I calculated the volume per atom and density of 9 crystals of two elements with PBE, using the unnamed plane-wave code, and collect the results in the table below. The mean atomic mass is given for reference and comes from the chemical formula, not from any calculation.

| crystal | structure | mean atomic mass (u) | volume per atom (Å³) | density (g/cm³) |
|---|---|---|---|---|
| HfF | zinc blende | 98.74 | 16.6 | 9.85 |
| CuO2 | fluorite | 31.85 | 9.6 | 5.51 |
| KNa | rock salt | 31.04 | 59.1 | 0.87 |
| Re2Br | R-3m | 150.77 | 20.8 | 12.04 |
| GeAs5 | P4/mmm | 74.54 | 23.5 | 5.27 |
| CoAu | zinc blende | 127.95 | 22.3 | 9.52 |
| Si3P2 | P-3m1 | 29.24 | 16.0 | 3.04 |
| WSi4 | I4/mmm | 59.24 | 14.1 | 6.98 |
| TaSi5 | P6/mmm | 53.56 | 14.8 | 6.01 |

The density ranges from 0.87 g/cm³ for KNa to 12.04 g/cm³ for Re2Br. On the whole, the density rises with the mean atomic mass: where the mean atomic mass is higher, the density is mostly higher too. The trend breaks down for GeAs5 relative to TaSi5. Its mean atomic mass is higher, at 74.54 u against 53.56 u, but its density is lower, at 5.27 g/cm³ against 6.01 g/cm³. That GeAs5 is less dense than TaSi5 even though its atoms are heavier is explained by the space they occupy, 23.5 Å³ per atom compared with 14.8 Å³ for TaSi5.

The densities obtained with PBE are expected to be slightly below measured values, because PBE usually gives slightly larger volumes.